Results for crystals of space group P-4m2: formation energy, lattice parameter a and minimum direct gap

The table below lists the formation energy, lattice parameter a and minimum direct gap of 7 crystals of space group P-4m2, all of which I calculated with PBE+D3 in SIESTA 5.4.2.

| crystal | formation energy (eV/atom) | a (Å) | minimum direct gap (eV) |
|---|---|---|---|
| MgHgCl4 | -1.3218 | 4.1263 | 2.5 |
| MgHgBr4 | -1.1731 | 4.0830 | 2.2 |
| MgHgI4 | -0.9804 | 4.3698 | 2.0 |
| MgZn2PbTe4 | -0.3664 | 4.4831 | 1.6 |
| MgZn2CdTe4 | -0.4250 | 4.4305 | 1.4 |
| MgHgS2 | -0.9499 | 4.1628 | 1.3 |
| ZnCdSe2 | -0.5887 | 4.1364 | 1.0 |

The formation energy ranges from -1.3218 eV/atom for MgHgCl4 to -0.3664 eV/atom for MgZn2PbTe4. There is a rough trend in the table. The crystals with a higher formation energy usually also have a larger lattice parameter a. I noticed at least one case that does not fit. With -0.5887 eV/atom, the formation energy of ZnCdSe2 is higher than the -0.9804 eV/atom of MgHgI4, but the lattice parameter a of ZnCdSe2 is smaller, at 4.1364 Å against 4.3698 Å. If I only take the 3 crystals that contain zinc, the mean formation energy is -0.4600 eV/atom. The other crystals give a mean of -1.1063 eV/atom.